Calculated maximum shift of a host atom, defect formation energy and outward shift of the neighbours for oxygen vacancies in crystals that contain oxygen

Values of maximum shift of a host atom, defect formation energy and outward shift of the neighbours for 8 oxygen vacancies in crystals that contain oxygen. They were calculated in MACE 0.3.16 with MACE-MPA-0.

```
crystal,crystal structure,defect,max. shift of a host atom (Å),defect formation energy (eV),mean outward shift of neighbours (Å)
AlInO3,P6_3/mmc,"O vacancy (3-fold site), cell of 29 atoms",0.1,6.6,0.105
AlGaCu2O4,C2/m,"O vacancy (next to 3 Al and 1 Cu), +2.4% biaxial strain in the (10-10) plane, cell of 31 atoms",0.3,6.0,-0.031
Mg5ZnO6,C2/m,"O vacancy (next to 4 Mg and 2 Zn), cell of 23 atoms",0.5,6.0,-0.037
Mg4ZnO5,C2/m,"O vacancy (next to 4 Mg and 2 Zn), cell of 29 atoms",0.4,5.9,-0.042
SiGe2SnO8,Cmm2,"O vacancy (next to 2 Ge and 1 Sn), cell of 23 atoms",0.4,4.5,-0.073
Rb2Sn2O3,R-3m,"O vacancy, cell of 27 atoms",0.1,4.0,0.047
Zr3GeO8,I-42m,"O vacancy (3-fold site), cell of 47 atoms",0.2,3.8,0.170
GeSnO4,Cmmm,"O vacancy (next to 2 Ge and 1 Sn), cell of 23 atoms",0.8,3.7,-0.203
```

The O vacancy in Zr3GeO8 has the largest outward shift of the neighbours in the table, 0.170 Å. The O vacancy in GeSnO4 has the smallest outward shift of the neighbours, -0.203 Å. A larger outward shift of the neighbours mostly goes with a smaller maximum shift of a host atom in this table. An example that breaks the trend is the O vacancy in Mg5ZnO6, whose outward shift of the neighbours of -0.037 Å is larger than the -0.073 Å of the O vacancy in SiGe2SnO8, but whose maximum shift of a host atom of 0.5 Å is larger than the 0.4 Å of the O vacancy in SiGe2SnO8. The 3 crystals that contain tin have a mean outward shift of the neighbours of -0.076 Å. The others have a mean outward shift of the neighbours of 0.033 Å.

The energies listed assume neutral defects and the pure elements as the source and sink of atoms.